## Titanium vacancies: calculated outward shift of the neighbours, maximum shift of a host atom, maximum atomic spin moment and maximum gap near the Fermi level

In what follows, 13 titanium vacancies are compared by their outward shift of the neighbours, maximum shift of a host atom, maximum atomic spin moment and maximum gap near the Fermi level, all calculated with PBE in VASP.

```
crystal,crystal structure,defect,mean outward shift of neighbours (Å),max. shift of a host atom (Å),max. spin moment of an atom (μB),max. gap near the Fermi level (eV)
Li4TiO4,Cmcm,"Ti vacancy, cell of 35 atoms",0.344,0.41,0.687,3.5
Sr3Ti2O7,I4/mmm,"Ti vacancy, cell of 23 atoms",0.098,0.22,0.621,1.5
HfTi3O8,P-4m2,"Ti vacancy (site 2 of 2), cell of 47 atoms",0.233,0.54,0.609,2.0
TiSiO4,Pnc2,"Ti vacancy, cell of 23 atoms",0.090,0.18,0.574,1.7
ZrHfTi2O8,I-4,"Ti vacancy (site 1 of 2), cell of 23 atoms",0.187,0.29,0.573,2.4
TiO2,Pbcn,"Ti vacancy, cell of 23 atoms",0.170,0.31,0.561,2.0
BaSr2Ti2SnO9,P3m1,"Ti vacancy (site 2 of 2), cell of 29 atoms",0.172,0.57,0.546,2.1
Sr2TiO4,Fmmm,"Ti vacancy, −2% biaxial strain in the (110) plane, cell of 34 atoms",0.122,0.21,0.532,2.5
Mg2TiSiO6,R3,"Ti vacancy, cell of 39 atoms",0.188,0.34,0.498,2.4
Ba2SrTi3O9,Pmm2,"Ti vacancy (site 2 of 2), cell of 29 atoms",0.183,0.30,0.484,2.3
HfTiO4,I-4m2,"Ti vacancy, cell of 29 atoms",0.193,0.38,0.366,2.5
TiSiC2,R3m,"Ti vacancy, cell of 27 atoms",0.076,0.21,0.352,0.4
BaTiO3,R3m,"Ti vacancy, +1.2% biaxial strain in the (0001) plane, cell of 34 atoms",0.346,0.36,0.269,2.6
```

Between the Ti vacancy in TiSiC2 and the Ti vacancy in BaTiO3 lies the full spread in outward shift of the neighbours, from 0.076 Å to 0.346 Å. Where the outward shift of the neighbours is larger, the maximum shift of a host atom is usually larger too. One exception is the Ti vacancy in BaTiO3: its outward shift of the neighbours is larger than that of the Ti vacancy in BaSr2Ti2SnO9 (0.346 Å against 0.172 Å), yet its maximum shift of a host atom, 0.36 Å, is smaller than that of the Ti vacancy in BaSr2Ti2SnO9, 0.57 Å. For the Ti vacancy in TiO2 and the Ti vacancy in BaSr2Ti2SnO9, the outward shift of the neighbours is close (0.170 Å and 0.172 Å), whereas the maximum shift of a host atom is not (0.31 Å and 0.57 Å). On average, the outward shift of the neighbours is 0.118 Å for the 3 crystals that contain silicon, against 0.205 Å for the rest.